Table of crystals of space group C2/m that contain oxygen with shear modulus, Poisson's ratio and formation energy

Below are shear modulus, Poisson's ratio and formation energy for 12 crystals of space group C2/m that contain oxygen. All numbers come from our own MACE-MPA-0+D3(BJ) calculations in MACE 0.3.16.

| crystal | shear modulus (GPa) | Poisson's ratio | formation energy (eV/atom) |
|---|---|---|---|
| LuYO3 | 57.22 | 0.339 | -3.8051 |
| YGaO3 | 52.11 | 0.322 | -2.9289 |
| Mg5Zn2O7 | 104.13 | 0.239 | -2.5503 |
| Mg2Ge3O8 | 53.63 | 0.333 | -2.2420 |
| Zn2AlGa2InO8 | 73.65 | 0.311 | -2.1041 |
| ScInCu2O4 | 35.99 | 0.373 | -1.8654 |
| Ca2MgHg3O6 | 19.99 | 0.383 | -1.8565 |
| AlInCu2O4 | 50.60 | 0.346 | -1.6877 |
| MgZnH4O4 | 42.84 | 0.249 | -1.6350 |
| AlIn2Cu3O6 | 44.16 | 0.354 | -1.5417 |
| GaIn3Cu4O8 | 36.15 | 0.367 | -1.3073 |
| Ca6Si2SO | 24.64 | 0.295 | -1.2868 |

For the formation energy, Ca6Si2SO leads the table with -1.2868 eV/atom, and LuYO3 comes last with -3.8051 eV/atom. The table shows the shear modulus mostly running against the formation energy: higher formation energy, lower shear modulus. Not every pair follows the pattern. For Zn2AlGa2InO8 and YGaO3, the formation energies are -2.1041 eV/atom and -2.9289 eV/atom, so Zn2AlGa2InO8 has the higher formation energy, yet the shear moduli are 73.65 GPa and 52.11 GPa, and the shear modulus of Zn2AlGa2InO8 is the higher one.